Calculated density, formation energy and volume per atom for crystals that contain tungsten

This table gives calculated density, formation energy and volume per atom of 12 crystals that contain tungsten. The calculations were done with PBEsol in Quantum ESPRESSO. The mean atomic mass needs no calculation, since it follows from each formula.

<table>
<tr><th>crystal</th><th>density (g/cm³)</th><th>formation energy (eV/atom)</th><th>volume per atom (Å³)</th><th>mean atomic mass (u)</th></tr>
<tr><td>CrWMoO9 (P2/m)</td><td>4.7</td><td>−1.784</td><td>14.12</td><td>40</td></tr>
<tr><td>W2Si3C5 (R3m)</td><td>7.6</td><td>0.117</td><td>11.23</td><td>51</td></tr>
<tr><td>BaSrW2O6 (P4/mmm)</td><td>9.0</td><td>−2.469</td><td>12.78</td><td>69</td></tr>
<tr><td>V3W (Fm-3m)</td><td>10.3</td><td>−0.045</td><td>13.59</td><td>84</td></tr>
<tr><td>Ti3Cu5IrW (Amm2)</td><td>10.4</td><td>−0.091</td><td>13.42</td><td>84</td></tr>
<tr><td>Ta2W2Si5Ge3 (Pm)</td><td>10.5</td><td>−0.334</td><td>14.40</td><td>91</td></tr>
<tr><td>Pd3W2MoSi3 (I4mm)</td><td>11.2</td><td>−0.100</td><td>14.24</td><td>96</td></tr>
<tr><td>VWCN (I-4m2)</td><td>11.5</td><td>−0.408</td><td>9.42</td><td>65</td></tr>
<tr><td>W3Mo2 (I4/mmm)</td><td>15.9</td><td>−0.007</td><td>15.51</td><td>149</td></tr>
<tr><td>W2Mo (Fmmm)</td><td>16.5</td><td>0.000</td><td>15.59</td><td>155</td></tr>
<tr><td>Re3W (P-6m2)</td><td>20.7</td><td>0.140</td><td>14.90</td><td>186</td></tr>
<tr><td>PtW (Pmma)</td><td>20.9</td><td>−0.271</td><td>15.04</td><td>189</td></tr>
</table>

For most crystals, the larger the volume per atom, the higher the mean atomic mass. Compare CrWMoO9 and BaSrW2O6. With 14.12 Å³, the volume per atom of CrWMoO9 is larger than the 12.78 Å³ of BaSrW2O6, yet its mean atomic mass, 40 u, is lower than 69 u. A mean volume per atom of 14.87 Å³ holds for the 4 crystals that contain molybdenum. The rest average 13.10 Å³. The largest volume per atom belongs to W2Mo with 15.59 Å³, the smallest volume per atom to VWCN with 9.42 Å³.